Maximum atomic spin moment, surface energy and density of states near the Fermi level computed for films with (010) faces that contain palladium

For 6 films with (010) faces that contain palladium, maximum atomic spin moment, surface energy and density of states near the Fermi level were computed at the PBE level with VASP, as listed below.

```
crystal	crystal structure	film	max. spin moment of an atom (μB)	surface energy (J/m²)	DOS within 0.2 eV of the Fermi level (states/eV per atom)
CoNi3Pd2(010)	Amm2	7.5 Å	2.05	1.81	1.5
CoNi2Pd(010)	C2/m	5.2 Å	2.03	1.95	1.5
Co4Pd(010)	Immm	5.3 Å	1.91	2.25	1.4
Fe3CoNiPd(010)	Amm2	5.6 Å	3.05	2.09	1.1
Fe3Pd(010)	Cmmm	8.4 Å	2.86	1.67	0.8
MnZnPd4(010)	P2_1/m	6.2 Å	4.12	1.39	0.4
```

Of all entries, MnZnPd4(010) reaches the largest maximum atomic spin moment (4.12 μB), while Co4Pd(010) has the smallest (1.91 μB). Crystals with a larger maximum atomic spin moment mostly have a lower density of states near the Fermi level. The trend breaks for CoNi3Pd2(010) and Co4Pd(010). Although the maximum atomic spin moment of CoNi3Pd2(010) is larger, at 2.05 μB against 1.91 μB, its density of states near the Fermi level of 1.5 states/eV per atom is higher than the 1.4 states/eV per atom of Co4Pd(010).